Formation energy, volume per atom and density of crystals that contain sodium

For 8 crystals that contain sodium, the table gives the formation energy, volume per atom and density that PET-OMat-S calculations in UPET yield. The formula alone fixes the mean atomic mass, so this column does not depend on the calculations.

```
crystal              formation energy (eV/atom)  mean atomic mass (u)  volume per atom (Å³)  density (g/cm³)
Na2NdBiSb (P4/nmm)                       −0.339                 104.2                  30.5              5.7
Na3SI (Pm-3m)                            −1.163                  45.6                  30.2              2.5
NaBiPI (R3m)                             −0.522                  97.5                  30.1              5.4
Na3YMgSe4 (P-43m)                        −1.135                  55.3                  29.4              3.1
Na6ZnSe2S2 (Cmc2_1)                      −1.039                  38.7                  23.5              2.7
Na2MnCl4 (Pbam)                          −1.669                  34.7                  23.3              2.5
NaLi7Se4 (P-43m)                         −1.223                  32.3                  19.2              2.8
Na4Co4As3P (Pmm2)                        −0.383                  48.6                  17.4              4.7
```

As a rule, the density is higher where the formation energy is higher. Na3SI runs against this tendency: its formation energy is higher than that of NaLi7Se4 (−1.163 eV/atom against −1.223 eV/atom), yet its density is lower (2.5 g/cm³ against 2.8 g/cm³).